**Data brief: maximum shift of a host atom, gap between filled and empty levels and defect formation energy of point defects in crystals that contain carbon**

Using VASP, PBE calculations were carried out for 15 point defects in crystals that contain carbon. The table holds their calculated maximum shift of a host atom, gap between filled and empty levels and defect formation energy.

```
crystal,crystal structure,defect,max. shift of a host atom (Å),gap between filled and empty levels (eV),defect formation energy (eV)
Si2SnC3,P3m1,"C-on-Si antisite (site 2 of 2), cell of 24 atoms",0.221,0.616,4.7
HfC,P6_3mc,"H interstitial, cell of 33 atoms",0.173,0.000,0.3
LiC,Immm,"Li-on-C antisite, cell of 32 atoms",0.963,0.308,4.0
Zn3CS,R32,"C interstitial, cell of 31 atoms",1.571,0.642,1.6
SiSnC2,P-4m2,"Sn-on-Si antisite, cell of 32 atoms",0.228,1.225,1.9
CaMgC4,Cm,"Mg interstitial, cell of 25 atoms",0.917,0.000,1.6
Si4GeC3,I-42m,"C-on-Si antisite, cell of 32 atoms",0.237,0.023,3.2
In2TeC,R3m,"Te vacancy, cell of 27 atoms",0.436,0.160,0.7
SiC,R3m,"H interstitial, cell of 41 atoms",0.138,0.000,3.1
Si5PbC6,P3m1,"C vacancy (site 5 of 6), cell of 35 atoms",0.233,0.000,4.3
KCaCO3F,P-6m2,"O vacancy, cell of 27 atoms",0.248,3.248,4.6
K2PdC2,P-3m1,"K interstitial, cell of 31 atoms",0.682,0.000,0.9
SrC2,C2/c,"Sr interstitial, cell of 25 atoms",0.912,0.000,3.1
BaCd2SeC,P3m1,"Se-on-Cd antisite (7-fold site), −1% biaxial strain in the (0001) plane, cell of 30 atoms",0.943,0.034,0.3
Si4SnC5,R3m,"C interstitial, cell of 31 atoms",0.741,0.204,5.1
```

The C interstitial in Zn3CS had the largest maximum shift of a host atom, at 1.571 Å, and the H interstitial in SiC the smallest, at 0.138 Å. No clear relation between the maximum shift of a host atom and the gap between filled and empty levels appeared in this table. The 6 crystals that contain silicon had a mean maximum shift of a host atom of 0.300 Å. The others had a mean of 0.761 Å. Only neutral defects were considered, and the pure elements served as the reservoirs for exchanged atoms.